We calculated the distance to the site's neighbours and change in volume per atom of 7 point defects in crystals that contain oxygen with PBE. The runs were done in the unnamed plane-wave code. The table shows the results.

| crystal | crystal structure | defect | mean distance to neighbours (Å) | change in volume (%) |
|---|---|---|---|---|
| Mg2ZnO3 | Immm | 16.7% As | 2.7667 | 32.43 |
| ZrHf3O8 | P2/m | Cl-doped, cell of 24 atoms | 2.5465 | 5.24 |
| La2Ti2O7 | Fd-3m | Sr-doped, cell of 44 atoms | 2.3102 | 0.22 |
| Ba3LiRu2O9 | P6_3/mmc | Pt-doped, cell of 30 atoms | 2.0084 | 0.43 |
| TaNbO5 | Immm | Ti-doped, cell of 28 atoms | 1.9478 | -0.66 |
| YScSi2O7 | C2 | Fe-doped, cell of 33 atoms | 1.7846 | 1.26 |
| Cu4SiGeO8 | I-4 | 6.25% N | 1.7628 | -0.44 |

Crystals with a larger distance to the site's neighbours mostly have a larger change in volume per atom. Sr-doped La2Ti2O7 is an exception. Its distance to the site's neighbours is larger than that of Fe-doped YScSi2O7 (2.3102 Å against 1.7846 Å). But its change in volume per atom is smaller: 0.22 % against 1.26 %. The change in volume per atom ranges from -0.66 % for Ti-doped TaNbO5 to 32.43 % for Mg2ZnO3 with 16.7% As.